Each of the 9 point defects in crystals that contain oxygen in the table has its change in volume per atom and distance to the site's neighbours listed, as calculated with rigid-ion Morse in LAMMPS.

```
crystal   crystal structure                      defect  change in volume (%)  mean distance to neighbours (Å)
SiO2               P4_2/mnm  Sn-doped, cell of 48 atoms                   2.5                           1.9810
SrTiO3     cubic perovskite  Zr-doped, cell of 40 atoms                   2.4                           2.0655
Sr3Ti2O7             I4/mmm  Zr-doped, cell of 48 atoms                   2.1                           2.0645
Sr3Sc2O6             I4/mmm  Ba-doped, cell of 33 atoms                   1.6                           2.7154
TiO2                   Pbca  Zr-doped, cell of 48 atoms                   1.5                           2.0776
MgZnO2                   Cm  Mn-doped, cell of 36 atoms                   0.8                           2.0694
MgO               rock salt  Zn-doped, cell of 32 atoms                  -0.3                           2.1028
SnO2               P4_2/mnm  Ti-doped, cell of 24 atoms                  -1.6                           1.9893
Ba2SnO4              I4/mmm  Ge-doped, cell of 35 atoms                  -2.3                           1.9381
```

In this table, the distance to the site's neighbours and the change in volume per atom are not related in any clear way. For the change in volume per atom, the two ends of the table are Ge-doped Ba2SnO4 at -2.3 % and Sn-doped SiO2 at 2.5 %. Sn-doped SiO2 and Ti-doped SnO2 have nearly the same distance to the site's neighbours (1.9810 Å and 1.9893 Å) but clearly different changes in volume per atom: 2.5 % and -1.6 %. For the 3 crystals that contain strontium, the mean change in volume per atom is 2.0 %. For all other crystals it is 0.1 %.